LAK calculations with VASP 6.6.1 were performed for 10 crystals of two elements, and the resulting volume per atom, formation energy and bulk modulus are given in the table.

<table>
<tr><th>crystal</th><th>structure</th><th>volume per atom (Å³)</th><th>formation energy (eV/atom)</th><th>bulk modulus (GPa)</th></tr>
<tr><td>TiO2</td><td>fluorite</td><td>9.441</td><td>−3.14</td><td>289</td></tr>
<tr><td>AlP</td><td>zinc blende</td><td>20.768</td><td>−0.76</td><td>90</td></tr>
<tr><td>AlNi</td><td>CsCl type</td><td>12.104</td><td>−0.62</td><td>179</td></tr>
<tr><td>InP</td><td>zinc blende</td><td>26.688</td><td>−0.47</td><td>68</td></tr>
<tr><td>LiMg</td><td>CsCl type</td><td>20.026</td><td>−0.05</td><td>28</td></tr>
<tr><td>FeSi</td><td>P2_13</td><td>10.913</td><td>0.03</td><td>243</td></tr>
<tr><td>SiGe</td><td>R-3m</td><td>22.048</td><td>0.03</td><td>81</td></tr>
<tr><td>FeSi</td><td>CsCl type</td><td>10.337</td><td>0.05</td><td>264</td></tr>
<tr><td>NbBi</td><td>I4_1md</td><td>24.384</td><td>0.40</td><td>99</td></tr>
<tr><td>Al3Pb</td><td>Cu3Au type</td><td>21.341</td><td>0.50</td><td>54</td></tr>
</table>

Among the crystals listed, TiO2 exhibits the highest bulk modulus, at 289 GPa, while LiMg exhibits the lowest, at 28 GPa. A higher bulk modulus is generally accompanied by a smaller volume per atom, although the trend is not strict. This tendency is not followed by NbBi and LiMg. Although the bulk modulus of NbBi is higher (99 GPa against 28 GPa), its volume per atom of 24.384 Å³ is larger than the 20.026 Å³ of LiMg.